## Crystals of space group P-4m2 that contain platinum and their calculated maximum atomic spin moments

Calculated values of the maximum atomic spin moments are reported for 6 crystals of space group P-4m2 that contain platinum. FLEUR MaX-R8.1 was used throughout, with WC as the method. The crystal structures had been relaxed beforehand with PBE. The mean atomic mass is included for reference and is derived from the chemical formula rather than from the calculations.

| crystal | max. spin moment of an atom (μB) | mean atomic mass (u) |
|---|---|---|
| MnCoPd3Pt3 | 3.853 | 127.3 |
| MnCoNi3Pt3 | 3.653 | 109.4 |
| MnFe3CoPt3 | 3.551 | 108.3 |
| FeNi3Pt4 | 3.039 | 126.5 |
| FeCo2NiPt4 | 2.938 | 126.6 |
| FeCo3Pt4 | 2.872 | 126.6 |

When the mean atomic mass is compared with the maximum atomic spin moment, no clear pattern emerges. The mean maximum atomic spin moment amounts to 3.686 μB for the 3 crystals that contain manganese and to 2.950 μB for the others.